Below are 8 hafnium-doped crystals that contain oxygen with their distance to the site's neighbours, change in volume per atom and substitution energy. All values are calculated: PET-MAD-S 1.6, run in UPET.

| crystal | crystal structure | defect | mean distance to neighbours (Å) | change in volume (%) | substitution energy (eV) |
|---|---|---|---|---|---|
| SrTi2PbO6 | I4mm | Hf-doped, cell of 30 atoms | 2.03 | 2.5 | -0.765 |
| BaSr2Ti3O9 | P-3m1 | Hf-doped, cell of 30 atoms | 2.06 | 2.6 | -0.776 |
| K2NbSbO6 | P4/mmm | Hf-doped, cell of 40 atoms | 2.07 | 1.4 | -0.523 |
| TaNbO5 | P2/m | Hf-doped, cell of 28 atoms | 2.07 | 1.4 | 0.144 |
| Ti3WO8 | Cmmm | Hf-doped, cell of 24 atoms | 2.08 | 2.4 | -1.104 |
| Ba2ZrTaO6 | Fm-3m | Hf-doped, cell of 40 atoms | 2.10 | -0.3 | -0.248 |
| TiO2 | P2_1/c | Hf-doped, cell of 24 atoms | 2.11 | 2.8 | -1.333 |
| ZrWCO | R3m | Hf-doped, cell of 28 atoms | 2.23 | -0.8 | -0.204 |

The substitution energy and the change in volume per atom tend to move in opposite directions here. One exception: Hf-doped TaNbO5 has a higher substitution energy than Hf-doped Ba2ZrTaO6, 0.144 eV against -0.248 eV, but its change in volume per atom is larger, 1.4 % against -0.3 %.

Mean substitution energy: -0.995 eV for the 4 crystals that contain titanium, -0.208 eV for the rest. The substitution energy ranges from -1.333 eV for Hf-doped TiO2 to 0.144 eV for Hf-doped TaNbO5. The energies assume neutral defects. Atoms added or removed come from or go to the pure elements.